Comparing change in volume per atom, maximum gap near the Fermi level and distance to the site's neighbours in aluminium-doped crystals that contain oxygen

Each row of the table is one of 9 aluminium-doped crystals that contain oxygen, and the columns give the change in volume per atom, maximum gap near the Fermi level and distance to the site's neighbours. These numbers were not measured but calculated, with r2SCAN in VASP.

<table>
<tr><th>crystal</th><th>crystal structure</th><th>defect</th><th>change in volume (%)</th><th>max. gap near the Fermi level (eV)</th><th>mean distance to neighbours (Å)</th></tr>
<tr><td>Pb3O4</td><td>Pbam</td><td>Al-doped, cell of 28 atoms</td><td>-5.0</td><td>1.0</td><td>1.993</td></tr>
<tr><td>YAuO2</td><td>P6_3/mmc</td><td>Al-doped, cell of 32 atoms</td><td>-4.5</td><td>2.2</td><td>1.990</td></tr>
<tr><td>GeSnO4</td><td>P-42_1m</td><td>Al-doped, cell of 24 atoms</td><td>-3.2</td><td>2.4</td><td>1.932</td></tr>
<tr><td>SiGeSn2O8</td><td>Cmmm</td><td>Al-doped, cell of 24 atoms</td><td>-3.3</td><td>2.8</td><td>1.926</td></tr>
<tr><td>ZnGeO3</td><td>R3c</td><td>Al-doped, cell of 40 atoms</td><td>1.3</td><td>2.2</td><td>1.901</td></tr>
<tr><td>Zn2GeSnO6</td><td>R3</td><td>Al-doped, cell of 40 atoms</td><td>0.7</td><td>1.9</td><td>1.879</td></tr>
<tr><td>MgZn5O6</td><td>C222</td><td>Al-doped, cell of 24 atoms</td><td>-0.1</td><td>1.6</td><td>1.796</td></tr>
<tr><td>MgZn2O3</td><td>R3</td><td>Al-doped, cell of 24 atoms</td><td>0.1</td><td>1.9</td><td>1.795</td></tr>
<tr><td>MgZnO2</td><td>Cm</td><td>Al-doped, cell of 36 atoms</td><td>0.1</td><td>2.6</td><td>1.794</td></tr>
</table>

Among these crystals, the change in volume per atom is largest for Al-doped ZnGeO3, where it reaches 1.3 %. It is smallest for Al-doped Pb3O4, at -5.0 %. There is a tendency in the table: where the distance to the site's neighbours is larger, the change in volume per atom is usually smaller. It is a tendency, not a strict law, so some crystals may not follow it.

One exception is given by Al-doped ZnGeO3 and Al-doped MgZn2O3, with values of distance to the site's neighbours of 1.901 Å and 1.795 Å and values of change in volume per atom of 1.3 % and 0.1 %. Here the crystal with the larger distance to the site's neighbours, Al-doped ZnGeO3, has the larger change in volume per atom. We can split the table into two groups. The 5 crystals that contain zinc have an average change in volume per atom of 0.4 %, and the other crystals average -4.0 %.